Listed here are 14 crystals of three elements together with their mean nearest-neighbour distance, band gap and effective electron mass, which were obtained from r2SCAN+rVV10 calculations in the unnamed plane-wave code. Mean atomic masses were obtained from the formulas and are not outputs of the calculations.

\begin{tabular}{lrrrr}
\hline
crystal & mean nearest-neighbour distance (Å) & mean atomic mass (u) & band gap (eV) & electron mass (mₑ) \\
\hline
H8Se3C16 (P2\_12\_12\_1) & 1.26 & 16.19 & 2.67 & 2.972 \\
H4SeC7 (Pbca) & 1.23 & 13.92 & 2.68 & 2.430 \\
H8C16O3 (P2\_12\_12\_1) & 1.20 & 9.19 & 3.05 & 2.325 \\
Y2Cl3F3 (P-6m2) & 2.54 & 42.64 & 4.72 & 0.973 \\
ZrTi3O8 (C222) & 1.94 & 30.23 & 2.65 & 0.697 \\
CrH2O2 (Cmc2\_1) & 1.18 & 17.20 & 1.16 & 0.588 \\
Pb3SeO6 (Cmcm) & 1.96 & 79.66 & 2.43 & 0.574 \\
Lu2Hf2O7 (Fd-3m) & 2.11 & 74.45 & 3.11 & 0.542 \\
Si7GeC8 (R3m) & 1.89 & 22.83 & 1.68 & 0.505 \\
SnSiO3 (P2/c) & 1.73 & 38.96 & 2.70 & 0.365 \\
Sc4InN5 (Immm) & 2.23 & 36.47 & 0.98 & 0.334 \\
SnPbO2 (Cmc2\_1) & 2.14 & 89.48 & 1.79 & 0.295 \\
HfPbO3 (cubic perovskite) & 2.23 & 86.74 & 2.87 & 0.282 \\
MgZnS2 (P3m1) & 2.36 & 38.45 & 3.04 & 0.222 \\
\hline
\end{tabular}

With 2.972 mₑ, H8Se3C16 shows the largest effective electron mass in the table, while the smallest effective electron mass, 0.222 mₑ, belongs to MgZnS2. Moving to entries with a higher mean atomic mass, one usually finds that the effective electron mass is smaller. One deviation concerns Y2Cl3F3 and Si7GeC8, where the mean atomic mass is higher for Y2Cl3F3 (42.64 u, compared with 22.83 u for Si7GeC8) but the effective electron mass of Y2Cl3F3 (0.973 mₑ) is larger than that of Si7GeC8 (0.505 mₑ). Averaged over the 4 entries that contain hydrogen, the effective electron mass is 2.079 mₑ, whereas the remaining crystals average 0.479 mₑ.